# Results table: mean nearest-neighbour distance, minimum optical phonon frequency and maximum zone-centre phonon frequency without LO shift of crystals of three elements

The table below lists the mean nearest-neighbour distance, minimum optical phonon frequency and maximum zone-centre phonon frequency without LO shift of 17 crystals of three elements, calculated with rVV10 in VASP.

\begin{tabular}{lrrrr}
\hline
crystal & structure & mean nearest-neighbour distance (Å) & min. optical phonon at Γ (cm⁻¹) & max. phonon at Γ, no LO shift (cm⁻¹) \\
\hline
BaIBr & half-Heusler & 3.490 & 83.52 & 96.1 \\
TlPbI3 & cubic perovskite & 3.404 & -38.86 & 97.9 \\
PtSnSe4 & P-3m1 & 2.685 & 27.18 & 225.0 \\
Bi2Sb2S3 & R-3m & 2.871 & 29.12 & 231.6 \\
Sn2SeS & Pmn2\_1 & 2.751 & 30.95 & 241.3 \\
Ge4Se3S & Pm & 2.573 & 32.84 & 271.8 \\
SnPBr & P3m1 & 2.750 & 28.19 & 288.8 \\
ZrSeS & P3m1 & 2.635 & 107.21 & 296.2 \\
MgGa2Se4 & R-3m & 2.465 & 35.05 & 297.1 \\
BaSnO2 & P4mm & 2.380 & 125.26 & 308.1 \\
WTeS & P3m1 & 2.568 & 104.83 & 335.5 \\
MgSc2Se4 & R-3m & 2.572 & 23.42 & 341.8 \\
NbWS4 & P-6m2 & 2.472 & 22.45 & 398.0 \\
PdSeS & P2\_1/c & 2.325 & 30.99 & 399.6 \\
PtMoS4 & P-6m2 & 2.461 & 22.02 & 416.0 \\
CdSnO2 & P4mm & 2.254 & 110.85 & 456.9 \\
BaSnO3 & cubic perovskite & 2.271 & 122.46 & 580.7 \\
\hline
\end{tabular}

Maximum zone-centre phonon frequency without LO shift and mean nearest-neighbour distance tend to move in opposite directions here, with some exceptions. Against the tendency, MgSc2Se4 shows a higher maximum zone-centre phonon frequency without LO shift than MgGa2Se4 (341.8 cm⁻¹ vs. 297.1 cm⁻¹), while its mean nearest-neighbour distance is larger (2.572 Å vs. 2.465 Å). Comparing NbWS4 with BaSnO2 gives another exception. The maximum zone-centre phonon frequency without LO shift is higher for NbWS4 (398.0 cm⁻¹, compared with 308.1 cm⁻¹ for BaSnO2), yet the mean nearest-neighbour distance of NbWS4 is larger (2.472 Å, compared with 2.380 Å for BaSnO2). Per the usual convention, the table gives imaginary phonon frequencies as negative numbers. Should any appear for a structure, that structure is unstable in the form listed.